# Computed mean nearest-neighbour distance, density and effective electron mass for crystals of two elements

The following table contains the mean nearest-neighbour distance, density and effective electron mass of 8 crystals of two elements. These values were obtained by calculation with MS2, run in VASP 6.6.1.

| crystal | structure | mean nearest-neighbour distance (Å) | density (g/cm³) | electron mass (mₑ) |
|---|---|---|---|---|
| TiO2 | P6_222 | 1.822 | 2.2 | 1.251 |
| SiO2 | P6_222 | 1.608 | 2.4 | 0.520 |
| Si3N4 | P6_3/m | 1.732 | 3.2 | 0.495 |
| SnO2 | P6_222 | 1.927 | 3.7 | 0.354 |
| Sc2O3 | R-3c | 2.083 | 3.9 | 1.716 |
| CsCl | CsCl type | 3.590 | 3.9 | 0.569 |
| Al2O3 | R-3c | 1.855 | 4.0 | 0.376 |
| GaN | wurtzite | 1.935 | 6.2 | 0.168 |

On the whole, where the density was higher, the mean nearest-neighbour distance was larger too. This tendency did not hold for GaN and CsCl. Although GaN had the higher density (6.2 g/cm³ against 3.9 g/cm³), its mean nearest-neighbour distance of 1.935 Å was smaller than the 3.590 Å of CsCl.